For 6 crystals of space group P6/mmm we compute the densities with revPBE in the unnamed code. The table gives the values. The formula fixes the mean atomic mass, so this column is not a calculated result.

| crystal | mean atomic mass (u) | density (g/cm³) |
|---|---|---|
| Lu | 174.97 | 9.65 |
| La | 138.91 | 5.97 |
| Sb | 121.76 | 7.20 |
| Zr | 91.22 | 6.44 |
| V | 50.94 | 6.08 |
| Si | 28.09 | 3.12 |

In most cases a higher mean atomic mass comes with a higher density. A case that does not fit is the comparison of La (mean atomic mass 138.91 u, density 5.97 g/cm³) with Zr (mean atomic mass 91.22 u, density 6.44 g/cm³), where the higher mean atomic mass is accompanied by a lower density. The crystal La is less dense than Zr even though its atoms are heavier. The reason is that they take up more room, 38.6 Å³ per atom against 23.5 Å³, and density is the mean atomic mass divided by the volume per atom. Lu has the highest density in the table (9.65 g/cm³), and Si has the lowest density (3.12 g/cm³).